# Minimum direct gap and ionisation energy computed for films that contain cadmium

For 7 films that contain cadmium, minimum direct gap and ionisation energy were computed at the PBEsol level with GPAW, as listed below. Geometry relaxation was done separately, with r2SCAN.

```
crystal           crystal structure    film  minimum direct gap (eV)  ionisation energy (eV)
MgCd2Te2Se(010)                  Cm  11.2 Å                     1.63                   5.624
Cd3TeSe2(10-10)              P6_3mc   3.8 Å                     1.69                   5.360
ZnBeCdSe3(11-20)               P3m1   5.9 Å                     2.06                   5.823
KCdSb(100)                   P4/nmm   9.6 Å                     0.30                   3.151
Cd4TeSeS2(010)                   Cm  10.7 Å                     1.36                   5.673
HgCdTe2(11-20)                  R3m   9.4 Å                     0.96                   5.148
CsCdBr3(10-10)             P6_3/mmc  13.2 Å                     3.01                   5.813
```

As a rule, the entries with larger minimum direct gaps also show higher ionisation energies. Cd3TeSe2(10-10) and Cd4TeSeS2(010) go against this: Cd3TeSe2(10-10) has the larger minimum direct gap (1.69 eV against 1.36 eV), yet its ionisation energy is lower, 5.360 eV against 5.673 eV. For the remaining entries the mean ionisation energy is 4.704 eV, against 5.620 eV for the 4 that contain selenium. ZnBeCdSe3(11-20) has the highest ionisation energy in the table, 5.823 eV, and KCdSb(100) the lowest, 3.151 eV.